**Computed volume per atom, maximum zone-centre phonon frequency without LO shift, minimum optical phonon frequency and formation energy for crystals that contain aluminium**

The volume per atom, maximum zone-centre phonon frequency without LO shift, minimum optical phonon frequency and formation energy shown here for 7 crystals that contain aluminium come from PBE calculations run in the unnamed code.

```
crystal              volume per atom (Å³)  max. phonon at Γ, no LO shift (cm⁻¹)  min. optical phonon at Γ (cm⁻¹)  formation energy (eV/atom)
AlIn5N6 (Pmm2)                       15.0                                   640                            66.34                       -0.08
LiAl (Fd-3m)                         16.1                                   360                           266.67                       -0.19
AlGaCu2O4 (P-3m1)                    10.8                                   746                            62.45                       -1.66
AlGaAg2S4 (I-4)                      21.9                                   410                            36.96                       -0.65
TiAl2 (Cmmm)                         16.0                                   347                           213.00                       -0.43
LuSc3Al2Ga2O12 (R3)                  10.7                                   682                           115.01                       -2.90
Sc4AlN5 (I4/mmm)                     11.0                                   743                           -90.79                       -1.69
```

Among these, AlGaAg2S4 has the largest volume per atom (21.9 Å³) and LuSc3Al2Ga2O12 has the smallest volume per atom (10.7 Å³). On the whole, a higher maximum zone-centre phonon frequency without LO shift goes along with a smaller volume per atom in this table. Compare AlGaAg2S4 with TiAl2. Although the maximum zone-centre phonon frequency without LO shift of AlGaAg2S4 is higher (410 cm⁻¹ against 347 cm⁻¹), its volume per atom is larger, at 21.9 Å³ against 16.0 Å³. A negative frequency in this table stands for an imaginary one, so the structure is not stable in this form.